The table below lists the minimum direct gaps of 14 crystals of four elements, calculated at the HSE06@PBE level with GPAW 26.7.0. The geometries were taken from earlier relaxations performed with PBEsol. The mean atomic mass requires no calculation, as it is fixed by the chemical formula.

```
crystal,structure,minimum direct gap (eV),mean atomic mass (u)
RbLiMgF4,P4/mmm,7.84,27.5
Na3AuH4O4,Cm,1.35,27.8
Y2SiGeO7,Cm,6.34,35.5
HfSiGe4N8,C2/m,2.24,43.5
KLaZr2O6,P4/mmm,5.15,45.6
ZrGePbO6,P2,3.88,51.9
Sr2Ca2SiGe,Pmn2_1,0.86,59.4
CaZr2PbS6,Pmm2,1.97,62.2
Zn3Cd3SeS5,Cm,2.31,64.4
Ba2LuSbO6,Fm-3m,5.41,66.7
TaPbSbO6,F-43m,4.75,67.3
K2GaTlBr6,Fm-3m,2.64,83.2
Cs2Pb2I3Cl3,P-4m2,1.97,116.7
CsTlICl,P4mm,3.06,124.9
```

The minimum direct gap ranges from 0.86 eV for Sr2Ca2SiGe to 7.84 eV for RbLiMgF4. Comparing the mean atomic mass with the minimum direct gap, we find no clear trend in this table.